Listed below are 11 crystals of space group P3m1 that contain carbon with their effective hole mass, maximum zone-centre phonon frequency without LO shift and lattice parameter a, as computed with PBEsol in VASP.

```
crystal,hole mass (mₑ),"max. phonon at Γ, no LO shift (cm⁻¹)",a (Å)
Si5GeC6,0.61,920.3,3.10
ZrSi5C6,0.27,913.9,3.14
ZrSi7C8,0.90,907.9,3.12
Si4PbC5,0.61,909.5,3.19
ZrSi4C5,0.42,905.3,3.16
SiC5,0.53,1231.7,2.72
Si2SnC3,0.49,865.1,3.24
GeC5,0.47,1237.9,2.77
Si4GeC5,0.56,910.3,3.11
Ge2PbC3,0.25,747.9,3.39
Si3PbC4,0.59,891.9,3.22
```

GeC5 has the highest maximum zone-centre phonon frequency without LO shift in the table, 1237.9 cm⁻¹. The lowest value, 747.9 cm⁻¹, belongs to Ge2PbC3. Where the lattice parameter a is larger, the maximum zone-centre phonon frequency without LO shift is mostly lower. ZrSi5C6 and ZrSi7C8 are one exception. ZrSi5C6 has the larger lattice parameter a of the two, 3.14 Å compared with 3.12 Å, while its maximum zone-centre phonon frequency without LO shift, 913.9 cm⁻¹, is higher than that of ZrSi7C8, 907.9 cm⁻¹. The 3 crystals that contain lead have a mean maximum zone-centre phonon frequency without LO shift of 849.8 cm⁻¹, the others a mean of 986.5 cm⁻¹.